18 crystals that contain indium. Columns: density and effective electron mass. Values calculated with PBE+D3(BJ), run in SIESTA. Mean atomic mass: taken from the formula, not computed.

| crystal | structure | mean atomic mass (u) | density (g/cm³) | electron mass (mₑ) |
|---|---|---|---|---|
| ZnIn2Te4 | I-42m | 115.1 | 5.7 | 0.08 |
| ZnIn2TeSe3 | Cm | 94.2 | 5.4 | 0.09 |
| In4Se3S | P-3m1 | 91.0 | 5.3 | 0.07 |
| In4Se3S | Cm | 91.0 | 5.2 | 0.07 |
| ZnIn2Se4 | Aem2 | 87.3 | 5.4 | 0.10 |
| ZnIn2Se4 | I-42m | 87.3 | 5.3 | 0.10 |
| ZnIn2Se4 | Ama2 | 87.3 | 5.4 | 0.10 |
| Ga3InSe4 | P3m1 | 80.0 | 5.2 | 0.08 |
| In2HgS4 | spinel | 79.8 | 5.6 | 0.07 |
| GaInP2 | P-4m2 | 61.6 | 4.4 | 0.08 |
| Al4In3As4P3 | R3m | 60.4 | 4.1 | 0.09 |
| Cs2InAgF6 | Fm-3m | 60.2 | 5.2 | 0.42 |
| Al3Ga2InSe4S2 | Cm | 59.6 | 4.0 | 0.46 |
| Al2GaIn3N6 | Cm | 46.0 | 5.8 | 0.14 |
| InAlN2 | Cm | 42.5 | 5.4 | 0.17 |
| Ga3InO6 | Cm | 42.0 | 5.9 | 0.20 |
| In2Si2O7 | C2/m | 36.2 | 4.9 | 0.34 |
| LiInF4 | R-3m | 33.0 | 4.6 | 0.58 |

Crystals with a larger effective electron mass mostly have a lower mean atomic mass. ZnIn2TeSe3 vs In2HgS4: the effective electron mass of ZnIn2TeSe3 is larger (0.09 mₑ vs 0.07 mₑ), its mean atomic mass higher (94.2 u vs 79.8 u). Contrary to the trend. ZnIn2Se4 (Aem2) against GaInP2 is a further case. The effective electron mass of ZnIn2Se4 (Aem2) is larger (0.10 mₑ against 0.08 mₑ), while its mean atomic mass, at 87.3 u, is higher than the 61.6 u found for GaInP2.